### Computed values for crystals of space group Imm2: shear modulus, bulk modulus, maximum zone-centre phonon frequency without LO shift and volume per atom

Below are the shear modulus, bulk modulus, maximum zone-centre phonon frequency without LO shift and volume per atom of 12 crystals of space group Imm2. All values come from calculations with MACE-MPA-0 in MACE.

```
crystal       shear modulus (GPa)  bulk modulus (GPa)  max. phonon at Γ, no LO shift (cm⁻¹)  volume per atom (Å³)
TiTaWC3                    193.77               338.5                                638.33                 10.56
TaNbP2                     122.32               206.8                                309.26                 15.48
TaSi4C5                    102.40               183.6                                708.72                 11.30
HfTiPb2O6                   49.92               116.1                                766.44                 13.77
Si7Ge3C4                    49.24               121.7                                594.58                 14.25
FeNiRuSi6                   43.96               154.6                                359.26                 13.75
La2Al2GaAs                  40.71                68.9                                344.97                 23.51
CoNiPtSi6                   37.50               154.4                                361.88                 14.19
Zn4CdO5                     35.01               117.6                                511.48                 13.21
In3Ag2Au3Pd4                29.37               108.9                                151.47                 17.70
Ga5Sb4P                     27.79                51.6                                329.91                 27.72
Zn2CoTe3                    19.66                43.2                                199.81                 28.16
```

With 766.44 cm⁻¹, the maximum zone-centre phonon frequency without LO shift of HfTiPb2O6 is the highest in the table. The maximum zone-centre phonon frequency without LO shift of In3Ag2Au3Pd4, 151.47 cm⁻¹, is the lowest. On the whole, the volume per atom and the maximum zone-centre phonon frequency without LO shift move in opposite directions: where the volume per atom is larger, the maximum zone-centre phonon frequency without LO shift is mostly lower. Compare Si7Ge3C4 with FeNiRuSi6: the volume per atom is larger for Si7Ge3C4 (14.25 Å³) than for FeNiRuSi6 (13.75 Å³), while the maximum zone-centre phonon frequency without LO shift of Si7Ge3C4 (594.58 cm⁻¹) is higher than that of FeNiRuSi6 (359.26 cm⁻¹). This is an exception to the tendency. HfTiPb2O6 and TiTaWC3 also go against the tendency. The volume per atom of HfTiPb2O6 is larger, 13.77 Å³ compared with 10.56 Å³, but its maximum zone-centre phonon frequency without LO shift is higher, with 766.44 cm⁻¹ against 638.33 cm⁻¹ for TiTaWC3. HfTiPb2O6 and FeNiRuSi6 have nearly the same volume per atom (13.77 Å³ and 13.75 Å³), but clearly different values of maximum zone-centre phonon frequency without LO shift: 766.44 cm⁻¹ and 359.26 cm⁻¹. The 3 crystals that contain carbon have a mean maximum zone-centre phonon frequency without LO shift of 647.21 cm⁻¹. For the others, the mean is 370.50 cm⁻¹.